The table lists the gap between filled and empty levels, maximum shift of a host atom and outward shift of the neighbours of 10 point defects in crystals that contain arsenic, calculated with PBE in GPAW.

| crystal | crystal structure | defect | gap between filled and empty levels (eV) | max. shift of a host atom (Å) | mean outward shift of neighbours (Å) |
|---|---|---|---|---|---|
| Al5GaAs6 | Cm | Ga-on-Al antisite (site 2 of 5), cell of 36 atoms | 1.138 | 0.017 | 0.0 |
| AlGa2As3 | I-4m2 | Al-on-Ga antisite, cell of 54 atoms | 0.670 | 0.013 | 0.0 |
| Al4AsP3 | Cm | As-on-Al antisite (site 1 of 4), cell of 48 atoms | 0.497 | 0.167 | 0.1 |
| GaIn2As3 | Imm2 | As-on-Ga antisite, −1% biaxial strain in the (001) plane, cell of 30 atoms | 0.419 | 0.168 | 0.1 |
| Al5AsP4 | I-4 | Al-on-As antisite, cell of 40 atoms | 0.243 | 0.167 | 0.1 |
| AlGaSbAs | R3m | As-on-Ga antisite, +0.8% biaxial strain in the (0001) plane, cell of 28 atoms | 0.000 | 0.217 | 0.1 |
| GaB2As3 | Imm2 | As vacancy (3-fold site), cell of 29 atoms | 0.000 | 2.556 | 0.0 |
| AlGa4As5 | Cm | Ga vacancy (site 1 of 4), cell of 29 atoms | 0.000 | 0.274 | −0.2 |
| Be2SiGeAs4 | I-4 | As vacancy, cell of 31 atoms | 0.000 | 0.432 | 0.1 |
| Al2Ga3InAs6 | P3m1 | As vacancy (site 4 of 6), cell of 35 atoms | 0.000 | 0.722 | −0.1 |

Crystals with a larger gap between filled and empty levels tend to have a smaller maximum shift of a host atom. The trend does not hold for the Ga-on-Al antisite in Al5GaAs6 and the Al-on-Ga antisite in AlGa2As3. Although the gap between filled and empty levels of the Ga-on-Al antisite in Al5GaAs6 is larger (1.138 eV compared with 0.670 eV), its maximum shift of a host atom is larger, at 0.017 Å against 0.013 Å.